The table lists the distance to the site's neighbours, density of states near the Fermi level and change in volume per atom of 12 point defects in crystals that contain aluminium, calculated with PBEsol in the unnamed code.

| crystal | crystal structure | defect | mean distance to neighbours (Å) | DOS within 0.4 eV of the Fermi level (states/eV per atom) | change in volume (%) |
|---|---|---|---|---|---|
| ThAlRh | P-62m | Co-doped, cell of 27 atoms | 2.696 | 0.66 | −0.828 |
| MnAl | P4/mmm | Co-doped, cell of 32 atoms | 2.610 | 0.63 | −0.814 |
| Al6Ni3PtRu2 | P4/mmm | Fe-doped, cell of 48 atoms | 2.685 | 0.43 | −0.586 |
| Al4NiIr2Ru | R-3m | 6.25% Fe | 2.567 | 0.41 | −0.127 |
| AlIn2AsN2 | Pm | Zn-doped, cell of 24 atoms | 2.171 | 0.08 | 0.138 |
| NbAl3 | I4/mmm | 2.08% In | 2.867 | 0.18 | 0.594 |
| Ti4TaAl2C3 | R3m | B-doped, cell of 40 atoms | 2.149 | 0.36 | 0.757 |
| TaAlCoRu | P4mm | Au-doped, cell of 32 atoms | 2.866 | 0.66 | 0.918 |
| Ti2AlC | P6_3/mmc | Hf-doped, cell of 32 atoms | 2.191 | 0.39 | 1.313 |
| Al4Ni3 | C2/m | 8.33% Pd | 2.684 | 0.26 | 1.463 |
| Ti3AlC | Pm-3m | P-doped, cell of 35 atoms | 2.253 | 0.72 | 3.452 |
| Ti4AlRu5 | P4/mmm | 25% Hf | 2.885 | 0.30 | 3.532 |

The density of states near the Fermi level is highest for P-doped Ti3AlC and lowest for Zn-doped AlIn2AsN2. The data give no clear sign that the density of states near the Fermi level depends on the change in volume per atom.